# Calculated change in volume per atom and maximum gap near the Fermi level of arsenic-doped crystals that contain germanium

Listed below are 8 arsenic-doped crystals that contain germanium together with their change in volume per atom and maximum gap near the Fermi level, as calculated with PBE in CP2K.

```
crystal   crystal structure                      defect  change in volume (%)  max. gap near the Fermi level (eV)
Si2Ge                  P3m1  As-doped, cell of 24 atoms                  0.57                               0.203
Si5Ge                  P3m1  As-doped, cell of 36 atoms                 -0.17                               0.508
Si8Ge3C5                P-4  As-doped, cell of 32 atoms                  4.14                               0.348
Si4Ge5Sn                 Cm  As-doped, cell of 30 atoms                  0.66                               0.249
Si7Ge                 P-43m  As-doped, cell of 32 atoms                 -0.33                               0.262
SiGe                     Cm  As-doped, cell of 36 atoms                 -0.04                               0.387
GeC             zinc blende  As-doped, cell of 32 atoms                  4.45                               1.082
Si2Ge3                   Cm  As-doped, cell of 30 atoms                  0.63                               0.366
```

Of the crystals in the table, As-doped GeC has the largest change in volume per atom, at 4.45 %, and As-doped Si7Ge the smallest, at -0.33 %. Knowing the maximum gap near the Fermi level of a crystal here tells us little about its change in volume per atom, since the two do not appear to be related in any clear way.